We calculate the Fermi velocities of 12 crystals of four elements with AM05 in VASP, and the following table reports the results. The geometries rest on PBE, with which we relax each crystal before the calculations reported here. The column of mean atomic masses follows from the formulas and owes nothing to the calculations.

```
crystal	mean Fermi velocity (×10⁵ m/s)	mean atomic mass (u)
TiNbCN (P3m1)	2.41	41.7
NbVCN (P3m1)	2.72	42.5
TiZnNiCu (P4mm)	2.92	58.9
LiTiNiCu (P4mm)	3.12	44.3
TiGaNiCu (P4mm)	3.35	60.0
HfPdWSi (Pmmm)	3.41	124.2
NbMoCN (P3m1)	3.47	53.7
TaNbCN (P3m1)	3.66	75.0
ZnRhIrGe (F-43m)	3.75	108.3
TiCdNiCu (P4mm)	4.08	70.6
GePbBiP (R3m)	6.86	129.9
SnPbBiP (R3m)	6.98	141.5
```

A higher mean atomic mass tends to go with a higher Fermi velocity in this table. HfPdWSi and TiCdNiCu depart from the trend. With a mean atomic mass of 124.2 u, HfPdWSi exceeds TiCdNiCu (70.6 u), yet the Fermi velocity of HfPdWSi, 3.41 ×10⁵ m/s, is lower than that of TiCdNiCu, 4.08 ×10⁵ m/s. For the Fermi velocity, SnPbBiP marks the upper end of the table at 6.98 ×10⁵ m/s, and TiNbCN marks the lower end at 2.41 ×10⁵ m/s.